## Elastic constant C13 and mean nearest-neighbour distance calculated for crystals that contain thallium

The table below lists the elastic constant C13 and mean nearest-neighbour distance of 11 crystals that contain thallium, all calculated with PET-OMat-S in UPET.

```
crystal    structure  C13 (GPa)  mean nearest-neighbour distance (Å)
InTlCu2S4        I-4      50.50                               2.3806
InTlSbN         P3m1      21.24                               2.4298
TlIr2Ge2       P-3m1     104.05                               2.5055
Ga2TlSb3       I-4m2      29.57                               2.7464
GaTlSeS       P4/mmm      33.34                               2.7903
Tl2GeTe        I-42d      22.36                               2.8121
GaTlTe2       I4/mcm      10.37                               2.8828
ScTlSe2         R-3m      27.77                               2.8848
TlGeI3           R3m       2.64                               2.9101
CsTlICl         P4mm       3.61                               3.2711
Tl3BrCl2       P-6m2      13.96                               3.2862
```

Tl3BrCl2 gave the largest mean nearest-neighbour distance of all the crystals listed (3.2862 Å), and InTlCu2S4 gave the smallest mean nearest-neighbour distance (2.3806 Å). Crystals with a larger mean nearest-neighbour distance mostly had a lower elastic constant C13. Against this tendency, GaTlSeS had a larger mean nearest-neighbour distance than InTlSbN (2.7903 Å against 2.4298 Å) but an elastic constant C13 that was higher (33.34 GPa against 21.24 GPa).